Each of the 10 crystals of space group P-42m below was calculated with PET-OMAD-S+D3(BJ) in UPET, and the table gives the resulting Young's modulus, lattice parameter a and bulk modulus.

```
crystal	Young's modulus (GPa)	a (Å)	bulk modulus (GPa)
GaInB2N4	308	4.0441	239.73
ScAl2GaN4	196	4.4842	182.97
ScAl2InN4	187	4.5706	171.35
YAl2GaN4	123	4.5767	169.44
YScAl2N4	123	4.7100	162.90
Y2GaInN4	107	5.0137	133.82
AlGaB2P4	166	4.8573	117.84
AlGa2BP4	131	5.1964	100.72
Ga4SbAs2P	95	5.6608	67.98
In4SbAs2P	64	6.0831	57.13
```

Crystals with a higher bulk modulus mostly have a smaller lattice parameter a, though not in every case. This does not hold for Y2GaInN4 against AlGaB2P4. With 133.82 GPa its bulk modulus is higher than the 117.84 GPa of AlGaB2P4, but its lattice parameter a is larger: 5.0137 Å compared with 4.8573 Å.

Calculations of this kind do not show whether all of these crystals can be made. Some of them exist only on paper.